For each of 11 point defects in crystals that contain oxygen, the maximum shift of a host atom and gap between filled and empty levels given in the table were obtained from r2SCAN+D3(BJ)-ATM calculations carried out with the unnamed code.

```
crystal    crystal structure                                                                defect  max. shift of a host atom (Å)  gap between filled and empty levels (eV)
YBiTeO2                 I4mm                                      Y interstitial, cell of 26 atoms                            2.2                                      0.00
Na6S5O                  P31m                             S vacancy (site 2 of 3), cell of 35 atoms                            1.2                                      1.62
Cd2SnO4                 Pbam                                     Ti interstitial, cell of 29 atoms                            1.0                                      0.10
Y2Si2O7                 C2/m                                           Y vacancy, cell of 32 atoms                            0.6                                      0.20
GaInCu2O4               Pmma                                     Li interstitial, cell of 33 atoms                            0.5                                      0.00
ZnSn3O4                  P-1                            Sn vacancy (site 2 of 3), cell of 31 atoms                            0.5                                      0.00
Zn2BiSbO6                R-3                                          Zn vacancy, cell of 39 atoms                            0.3                                      0.00
In2O3                   R-3c                                      H interstitial, cell of 41 atoms                            0.3                                      0.00
VClO                    Pmmn  V vacancy, +1.5% biaxial strain in the (001) plane, cell of 23 atoms                            0.3                                      0.14
ZrO2                  P2_1/c                             O vacancy (3-fold site), cell of 23 atoms                            0.1                                      0.91
ScGaCu2O4              P-3m1                                   Ga-on-Sc antisite, cell of 32 atoms                            0.1                                      1.37
```

No clear relation between gap between filled and empty levels and maximum shift of a host atom is apparent in this table.